## Crystals that contain aluminium: mean nearest-neighbour distance and effective hole mass

The following table holds calculated values. It gives the mean nearest-neighbour distance and effective hole mass for 11 crystals that contain aluminium. The calculations used r2SCAN in VASP 6.6.1. The column for mean atomic mass needs no calculation. It is taken from the chemical formula.

```
crystal	structure	mean nearest-neighbour distance (Å)	mean atomic mass (u)	hole mass (mₑ)
AlGa5Sb2As4	P1	2.48	77	0.11
AlGa2AsP2	P3m1	2.38	51	0.22
Al2In2AsP3	Amm2	2.44	56	0.26
AlGa2InP4	Amm2	2.38	51	0.27
AlGa3P4	P3m1	2.36	45	0.31
Al3B2As2P3	R3m	2.18	35	0.35
Al2PN	Cm	2.02	25	0.44
Sc3Al2InN6	P-1	2.10	32	0.51
Al2GaInS6	R3	2.41	43	0.67
AlB2N3	I-4m2	1.65	15	0.76
YAl4InN6	Cm	1.94	33	1.33
```

In most cases, the crystal with the higher mean atomic mass has the smaller effective hole mass. Al2GaInS6 and Al2PN go against this tendency. The mean atomic mass of Al2GaInS6 is higher, at 43 u against 25 u. Yet its effective hole mass is larger, at 0.67 mₑ against 0.44 mₑ. YAl4InN6 has the largest effective hole mass in the table, at 1.33 mₑ. AlGa5Sb2As4 has the smallest, at 0.11 mₑ. The 4 crystals that contain nitrogen have a mean effective hole mass of 0.76 mₑ. The remaining crystals have a mean of 0.31 mₑ.